The table lists formation energy, density, maximum zone-centre phonon frequency without LO shift and minimum optical phonon frequency for 10 crystals of space group Amm2, calculated with SevenNet-l3i5 in SevenNet.

```
crystal      formation energy (eV/atom)  density (g/cm³)  max. phonon at Γ, no LO shift (cm⁻¹)  min. optical phonon at Γ (cm⁻¹)
Hf2SnPbO6                       −2.5455              8.9                                682.44                          −103.82
V7WCN5                          −0.7888              7.4                                716.96                          −102.06
Ba3ZrRuSnO9                     −2.3682              6.6                                720.20                           −98.70
ZrSnPb2O6                       −1.9043              8.1                                673.33                           −64.68
Zr2HfPb3O9                      −2.4752              8.3                                718.89                           −64.39
Zr2HfRuN2                       −0.8994              9.1                                552.32                           −25.88
Zr2In3Au3                       −0.3342             11.3                                172.44                            17.55
Nb7WCN5                         −0.7384              8.9                                572.02                            74.74
TaVSi4                          −0.4002              6.8                                454.03                            74.92
Ta7WCN5                         −0.7578             15.2                                595.89                            78.23
```

The highest minimum optical phonon frequency in the table belongs to Ta7WCN5 (78.23 cm⁻¹), the lowest to Hf2SnPbO6 (−103.82 cm⁻¹). In general, where the minimum optical phonon frequency is higher, the formation energy is higher too.

The tendency does not hold for Zr2HfPb3O9 compared with V7WCN5. Although the minimum optical phonon frequency of Zr2HfPb3O9 is higher (−64.39 cm⁻¹ against −102.06 cm⁻¹), its formation energy, −2.4752 eV/atom, is lower than the −0.7888 eV/atom of V7WCN5. Of the crystals in the table, 4 contain oxygen. Their mean minimum optical phonon frequency is −82.90 cm⁻¹, compared with 19.58 cm⁻¹ for the others. Hf2SnPbO6 and V7WCN5 have nearly the same minimum optical phonon frequency (−103.82 cm⁻¹ and −102.06 cm⁻¹) but clearly different formation energies (−2.5455 eV/atom and −0.7888 eV/atom). The table gives the computed phonon frequencies. Imaginary frequencies appear with a negative sign and show that the structure, in this form, is not stable.